# Crystals that contain silicon: transverse speed of sound, elastic constant C11 and bulk modulus

For this report, the transverse speed of sound, elastic constant C11 and bulk modulus of 12 crystals that contain silicon were calculated with MACE-MPA-0 using MACE, and the results are collected in the following table.

| crystal | transverse speed of sound (km/s) | C11 (GPa) | bulk modulus (GPa) |
|---|---|---|---|
| LiInSi (half-Heusler) | 2.6 | 84.27 | 51.72 |
| SiGe7Sn2 (R3m) | 2.4 | 107.63 | 63.23 |
| PdSi (P2_13) | 1.7 | 139.47 | 115.84 |
| ScHfSi (P6_3/mmc) | 2.6 | 157.63 | 108.90 |
| TiNiSi (half-Heusler) | 3.7 | 220.98 | 142.03 |
| Co2RuSi6 (P-3m1) | 2.6 | 229.76 | 173.24 |
| ZrNiPtSi2 (I-4m2) | 2.9 | 235.97 | 178.33 |
| TiTaSiC (P4/mmm) | 3.5 | 270.80 | 173.91 |
| ZrCo6Si3Ge3 (P-6m2) | 3.7 | 302.75 | 190.42 |
| Co2NiRuSi4 (R-3m) | 2.2 | 304.88 | 235.78 |
| ZrTa2SiC2 (P-3m1) | 2.8 | 338.71 | 199.14 |
| VSiO4 (I4_1md) | 5.5 | 442.33 | 247.77 |

In most cases, the crystals with a higher elastic constant C11 are also the ones whose bulk modulus is higher, so the two properties tend to rise together. An example that breaks the trend is ScHfSi, whose elastic constant C11 of 157.63 GPa is higher than the 139.47 GPa of PdSi, but whose bulk modulus of 108.90 GPa is lower than the 115.84 GPa of PdSi.